Crystals of space group P2_13: density, formation energy and mean nearest-neighbour distance

Here we collect the density, formation energy and mean nearest-neighbour distance of 13 crystals of space group P2_13. The values come from calculations with PBEsol, run in VASP 6.6.1. The mean atomic mass is not a calculated result. It follows from the formula.

```json
[
  {"crystal": "BaPtBi", "density (g/cm³)": 9.5, "formation energy (eV/atom)": -0.67, "mean atomic mass (u)": 180.5, "mean nearest-neighbour distance (Å)": 2.89},
  {"crystal": "PdBiTe", "density (g/cm³)": 10.0, "formation energy (eV/atom)": -0.36, "mean atomic mass (u)": 147.7, "mean nearest-neighbour distance (Å)": 2.74},
  {"crystal": "WGe", "density (g/cm³)": 14.0, "formation energy (eV/atom)": 0.05, "mean atomic mass (u)": 128.2, "mean nearest-neighbour distance (Å)": 2.49},
  {"crystal": "CaPt", "density (g/cm³)": 9.3, "formation energy (eV/atom)": -0.62, "mean atomic mass (u)": 117.6, "mean nearest-neighbour distance (Å)": 2.90},
  {"crystal": "BeAu", "density (g/cm³)": 13.5, "formation energy (eV/atom)": -0.21, "mean atomic mass (u)": 103.0, "mean nearest-neighbour distance (Å)": 2.48},
  {"crystal": "PdSbSe", "density (g/cm³)": 8.1, "formation energy (eV/atom)": -0.45, "mean atomic mass (u)": 102.4, "mean nearest-neighbour distance (Å)": 2.61},
  {"crystal": "PtAsN", "density (g/cm³)": 11.9, "formation energy (eV/atom)": -0.04, "mean atomic mass (u)": 94.7, "mean nearest-neighbour distance (Å)": 1.98},
  {"crystal": "NbPdSe", "density (g/cm³)": 8.2, "formation energy (eV/atom)": -0.16, "mean atomic mass (u)": 92.8, "mean nearest-neighbour distance (Å)": 2.58},
  {"crystal": "MoGe", "density (g/cm³)": 9.3, "formation energy (eV/atom)": -0.18, "mean atomic mass (u)": 84.3, "mean nearest-neighbour distance (Å)": 2.48},
  {"crystal": "PdSeS", "density (g/cm³)": 6.7, "formation energy (eV/atom)": -0.28, "mean atomic mass (u)": 72.5, "mean nearest-neighbour distance (Å)": 2.33},
  {"crystal": "CrGe", "density (g/cm³)": 8.0, "formation energy (eV/atom)": -0.05, "mean atomic mass (u)": 62.3, "mean nearest-neighbour distance (Å)": 2.38},
  {"crystal": "CoAsS", "density (g/cm³)": 6.6, "formation energy (eV/atom)": -0.57, "mean atomic mass (u)": 55.3, "mean nearest-neighbour distance (Å)": 2.27},
  {"crystal": "NiAsS", "density (g/cm³)": 6.2, "formation energy (eV/atom)": -0.42, "mean atomic mass (u)": 55.2, "mean nearest-neighbour distance (Å)": 2.31}
]
```

CaPt has the largest mean nearest-neighbour distance in the table, 2.90 Å. PtAsN has the smallest, 1.98 Å. The mean nearest-neighbour distance and the mean atomic mass tend to rise together. A larger mean nearest-neighbour distance usually goes with a higher mean atomic mass. An exception is CrGe. Its mean nearest-neighbour distance of 2.38 Å is larger than the 1.98 Å of PtAsN. Its mean atomic mass of 62.3 u is lower than the 94.7 u of PtAsN. NbPdSe and BeAu also break the trend. NbPdSe has the larger mean nearest-neighbour distance, 2.58 Å compared with 2.48 Å. But its mean atomic mass, 92.8 u, is lower than the 103.0 u of BeAu. BaPtBi and CaPt have nearly the same mean nearest-neighbour distance, 2.89 Å and 2.90 Å. Their mean atomic mass differs clearly: 180.5 u against 117.6 u.